# Computed density, maximum zone-centre phonon frequency without LO shift and minimum optical phonon frequency of crystals that contain phosphorus

We calculated the density, maximum zone-centre phonon frequency without LO shift and minimum optical phonon frequency of 9 crystals that contain phosphorus with RPBE in SIESTA, and the table collects the results.

\begin{tabular}{lrrrr}
\hline
crystal & structure & density (g/cm³) & max. phonon at Γ, no LO shift (cm⁻¹) & min. optical phonon at Γ (cm⁻¹) \\
\hline
In2AsP & P3m1 & 4.780 & 303.0 & 37.83 \\
In3AsP2 & Imm2 & 4.639 & 302.0 & 58.38 \\
Al3Sb2P & I-4m2 & 3.584 & 375.4 & 64.43 \\
Ga3Sb2P & I-4m2 & 4.765 & 298.2 & 49.44 \\
Al2AsP & P-4m2 & 2.914 & 403.1 & 124.18 \\
AlSbP2 & P-4m2 & 3.339 & 372.9 & 83.93 \\
GaIn2As2P & P3m1 & 4.751 & 317.5 & 42.15 \\
B2PN & P3m1 & 3.070 & 963.3 & 277.20 \\
In3Sb2P & I-4m2 & 4.975 & 258.9 & 38.61 \\
\hline
\end{tabular}

The highest density belongs to In3Sb2P, at 4.975 g/cm³. The lowest belongs to Al2AsP, at 2.914 g/cm³. A higher minimum optical phonon frequency tends to go with a lower density in this table. Ga3Sb2P and GaIn2As2P go against this tendency: Ga3Sb2P has the higher minimum optical phonon frequency (49.44 cm⁻¹ against 42.15 cm⁻¹), yet its density, 4.765 g/cm³, is higher than that of GaIn2As2P, 4.751 g/cm³. Along Al3Sb2P 3.584 g/cm³, Ga3Sb2P 4.765 g/cm³, In3Sb2P 4.975 g/cm³, where one element is replaced by the next in its group, the density grows step by step. A mean density of 4.786 g/cm³ holds for the 4 crystals that contain indium, against 3.534 g/cm³ for the rest.